### Table of lattice parameter a and shear modulus for crystals with the half-Heusler structure

The table below lists the lattice parameter a and shear modulus of 16 crystals with the half-Heusler structure, calculated with PET-OMat-S+D3(BJ) in UPET.

```
crystal  a (Å)  shear modulus (GPa)
NbRuBi    6.26                47.51
TaFeSb    5.89                89.25
HfNiSi    5.71                97.57
VRuSb     5.98                43.22
NbRuAs    5.92                64.40
LiZnN     4.85                91.39
LiGaC     4.92               126.92
NbRuP     5.80                73.29
TiPdGe    5.89                55.27
LiZnAs    5.86                49.54
TaRuSb    6.13                58.94
LuNiBi    6.31                61.52
TiPtSi    5.83                74.07
ZrPtGe    6.15                61.77
LiZnP     5.64                63.09
LiAlC     4.85               134.99
```

Where a crystal has a larger lattice parameter a than another, its shear modulus is in most cases lower. Exceptions exist, such as TaFeSb compared with LiZnP. The lattice parameter a of TaFeSb (5.89 Å) is larger than that of LiZnP (5.64 Å), but its shear modulus (89.25 GPa) is higher than 63.09 GPa.